**Formation energies in a set of crystals that contain tungsten**

The formation energies shown below were not measured but calculated, with PBE+D3(BJ) in GPAW, for 12 crystals that contain tungsten. The values of mean atomic mass are not outcomes of the calculations but follow from the formula of each crystal.

```
crystal	structure	mean atomic mass (u)	formation energy (eV/atom)
TiW2MoS8	P3m1	64.0	-1.0468
HfW2MoS8	P-6m2	74.9	-1.0460
Nb2W2TeSeS6	Pm	79.4	-0.9186
Nb2W2Se3S5	P3m1	79.2	-0.9180
ReW2MoS8	Cm	75.5	-0.8392
ReW2MoSeS7	Pm	79.4	-0.7993
TiW3Se6S2	Pm	94.8	-0.7354
HfReWMoSe8	Pmm2	106.4	-0.5927
NbW3Te4Se3S	Pm	118.6	-0.4143
WPF	P-6m2	77.9	-0.3688
ReWTe3S	P3m1	130.8	-0.1163
WMo3Se12	P4	88.7	-0.1006
```

Of all the crystals listed, WMo3Se12 has the highest formation energy (-0.1006 eV/atom) and TiW2MoS8 the lowest (-1.0468 eV/atom). As a rule of thumb for this table, a higher formation energy mostly comes with a higher mean atomic mass, even if not every pair of crystals follows it. We should not expect the rule to hold for every pair. For WPF and TiW3Se6S2, the formation energy values are -0.3688 eV/atom and -0.7354 eV/atom, so WPF has the higher one, but the mean atomic mass values are 77.9 u and 94.8 u, and the mean atomic mass of WPF is lower. We see the same kind of exception when we compare WMo3Se12 with NbW3Te4Se3S. The formation energy of WMo3Se12 is higher, -0.1006 eV/atom rather than -0.4143 eV/atom, but its mean atomic mass is lower, with 88.7 u for WMo3Se12 and 118.6 u for NbW3Te4Se3S.